# Results for crystals of three elements: band gap, electronic permittivity and static permittivity

The following table contains calculated values of the band gap, electronic permittivity and static permittivity for 7 crystals of three elements. The calculations were performed in the unnamed code with PBEsol+U. The values of mean atomic mass were taken from the formulas and are not outputs of the calculations.

```
crystal,band gap (eV),electronic relative permittivity,static relative permittivity,mean atomic mass (u)
MgZnO2 (R-3m),2.80,4.05,16.2,30.42
LiCuS (half-Heusler),1.61,6.36,10.2,34.18
CuScO2 (P6_3/mmc),3.10,5.26,12.5,35.12
MgZnSe2 (P3m1),1.65,5.90,8.7,61.91
ScAuO2 (P6_3/mmc),1.87,7.70,15.1,68.48
ScAuO2 (R-3m),1.79,7.72,15.2,68.48
AlCuTe2 (I-42d),1.50,8.99,10.6,86.43
```

The band gap ranges from 1.50 eV for AlCuTe2 to 3.10 eV for CuScO2. The data indicate that band gap and electronic permittivity tend to move in opposite directions. A larger band gap is mostly accompanied by a lower electronic permittivity. One exception is ScAuO2 (P6_3/mmc), compared with MgZnSe2. Although the band gap of ScAuO2 (P6_3/mmc) is larger (1.87 eV against 1.65 eV), its electronic permittivity (7.70) is higher than that of MgZnSe2 (5.90). The results for ScAuO2 (R-3m) and LiCuS do not follow the tendency either. ScAuO2 (R-3m) shows the larger band gap of the two (1.79 eV compared with 1.61 eV), whereas its electronic permittivity, at 7.72, is higher than the value of 6.36 obtained for LiCuS. Separating the 4 crystals that contain oxygen from the rest gives mean band gaps of 2.39 eV and 1.59 eV, respectively.